**Calculated values of product of resistivity and mean free path and c-axis Drude plasma energy for crystals that contain tantalum**

The following table reports calculated product of resistivity and mean free path and c-axis Drude plasma energy for 13 crystals that contain tantalum, obtained with r2SCAN in the unnamed code.

| crystal | resistivity × mean free path (×10⁻¹⁶ Ω m²) | c-axis Drude plasma energy (eV) |
|---|---|---|
| HfTaCN (P3m1) | 23.00 | 4.5 |
| TaVMoP3 (P3m1) | 18.37 | 3.0 |
| Ta3C2 (R-3m) | 13.40 | 6.6 |
| Hf2TaC3 (I4/mmm) | 13.32 | 5.9 |
| TaVC2 (P-3m1) | 10.44 | 5.2 |
| TaWN2 (P3m1) | 10.28 | 3.3 |
| TaVC2 (R-3m) | 9.46 | 4.9 |
| TaW2 (P-3m1) | 9.17 | 7.1 |
| TaWMo (P3m1) | 9.06 | 7.3 |
| TaMo (P4/mmm) | 8.01 | 5.4 |
| TaW (P4/nmm) | 7.28 | 7.1 |
| TiTaNbN3 (I4mm) | 5.53 | 7.1 |
| TaNbN2 (P4/mmm) | 4.85 | 9.8 |

With a product of resistivity and mean free path of 23.00 ×10⁻¹⁶ Ω m², HfTaCN stands at the upper end of the range, while TaNbN2, at 4.85 ×10⁻¹⁶ Ω m², marks the lower end. In general, the product of resistivity and mean free path decreases as the c-axis Drude plasma energy increases, so that a higher c-axis Drude plasma energy mostly goes with a smaller product of resistivity and mean free path. Comparing Ta3C2 and TaVC2 (R-3m) shows a deviation from this behaviour, since Ta3C2 combines a higher c-axis Drude plasma energy (6.6 eV against 4.9 eV) with a product of resistivity and mean free path that is larger (13.40 ×10⁻¹⁶ Ω m² against 9.46 ×10⁻¹⁶ Ω m²). For the 5 crystals that contain carbon, we obtain a mean product of resistivity and mean free path of 13.92 ×10⁻¹⁶ Ω m², while the rest average 9.07 ×10⁻¹⁶ Ω m².